**The band gap and volume per atom of crystals that contain lead**

For 7 crystals that contain lead I calculated the band gap and volume per atom with BLYP, using SIESTA 5.4.2, and the following table sets out the results.

| crystal | band gap (eV) | volume per atom (Å³) |
|---|---|---|
| PbTiO3 (Amm2) | 2.558 | 13.82 |
| PbZrO3 (cubic perovskite) | 2.251 | 15.23 |
| HfTi2Pb3O9 (Cmmm) | 2.205 | 13.66 |
| PbTiO3 (cubic perovskite) | 1.747 | 12.91 |
| ScTaPd2Pb2 (R3m) | 0.420 | 23.17 |
| TaFePb2O6 (Fm-3m) | 0.413 | 13.68 |
| HfNb2Pb3O9 (Cmmm) | 0.000 | 14.43 |

The volume per atom ranges from 12.91 Å³ for PbTiO3 (cubic perovskite) up to 23.17 Å³ for ScTaPd2Pb2. I can make out no clear relation between volume per atom and band gap in this table.